Longitudinal speed of sound and Debye temperature of crystals of space group Pm

The table below lists the longitudinal speed of sound and Debye temperature of 14 crystals of space group Pm, as calculated with PBEsol in VASP. The mean atomic mass is included for reference. It is derived from the composition, not calculated.

| crystal | longitudinal speed of sound (km/s) | mean atomic mass (u) | elastic Debye temperature (K) |
|---|---|---|---|
| BiSbTe2S | 2.764 | 123.60 | 170.93 |
| Ba3SrBr2N2 | 3.703 | 85.93 | 219.80 |
| Ca2BrCl3 | 3.826 | 44.40 | 231.90 |
| Al2In2Sb3As | 4.030 | 90.48 | 232.47 |
| GaIn3SbP3 | 4.494 | 78.61 | 274.70 |
| In4AsP3 | 4.565 | 78.39 | 276.25 |
| Sr3CaBr2N2 | 4.591 | 61.34 | 308.40 |
| Al3GaSb3As | 4.679 | 73.86 | 287.72 |
| Al2In2SbP3 | 5.048 | 62.29 | 312.25 |
| K2Y2SO3 | 5.414 | 42.01 | 384.90 |
| GaAl3As4 | 5.500 | 56.29 | 360.42 |
| Ga4AsP3 | 5.737 | 55.84 | 401.64 |
| Al2Cu2S3O | 5.845 | 36.65 | 405.30 |
| Al4AsP3 | 7.167 | 34.47 | 474.92 |

A tendency can be seen for the Debye temperature to be higher in those crystals whose longitudinal speed of sound is higher. One departure from this pattern concerns Al3GaSb3As and Sr3CaBr2N2. The longitudinal speed of sound of Al3GaSb3As is higher (4.679 km/s against 4.591 km/s), while its Debye temperature is lower (287.72 K against 308.40 K). In the series Al4AsP3 474.92 K, Ga4AsP3 401.64 K, In4AsP3 276.25 K, in which one element is replaced by the next member of its group, the Debye temperature decreases at every step.

Calculations of this kind do not establish whether all of these crystals can be made, and some of them exist only on paper.